## The elastic constant C12, Poisson's ratio and mean nearest-neighbour distance of crystals that contain lithium, as calculated

The table below gives the elastic constant C12, Poisson's ratio and mean nearest-neighbour distance of 10 crystals that contain lithium, as calculated with MACE-MPA-0 in MACE.

```
crystal,C12 (GPa),Poisson's ratio,mean nearest-neighbour distance (Å)
LiGa3 (Cu3Au type),31.1,0.3397,2.88
LiCr4AlS8 (F-43m),67.1,0.3225,2.34
Li2InNi (F-43m),45.8,0.2840,2.70
LiCo2Sn (Heusler),86.0,0.2826,2.58
Li4TaV2BiO12 (R3),61.6,0.2812,1.90
LiInSe2 (I4_1/amd),25.3,0.2504,2.73
Li3Cd (Fm-3m),16.2,0.2434,2.89
Li3Ga (Fm-3m),18.8,0.2352,2.76
Li3Pb (Fm-3m),19.2,0.2236,2.92
Li2Te (antifluorite),14.5,0.1782,2.82
```

Of all crystals listed, LiGa3 has the highest Poisson's ratio, at 0.3397, and Li2Te the lowest, at 0.1782. Where the elastic constant C12 is higher, the Poisson's ratio is mostly higher too.

This does not hold for LiCo2Sn and LiGa3. The elastic constant C12 of LiCo2Sn is higher (86.0 GPa against 31.1 GPa), but its Poisson's ratio is lower, at 0.2826 against 0.3397. The tendency is also broken by Li3Pb and Li3Cd. Although a higher elastic constant C12 is found for Li3Pb (19.2 GPa, compared with 16.2 GPa for Li3Cd), its Poisson's ratio, 0.2236, is lower than the 0.2434 of Li3Cd.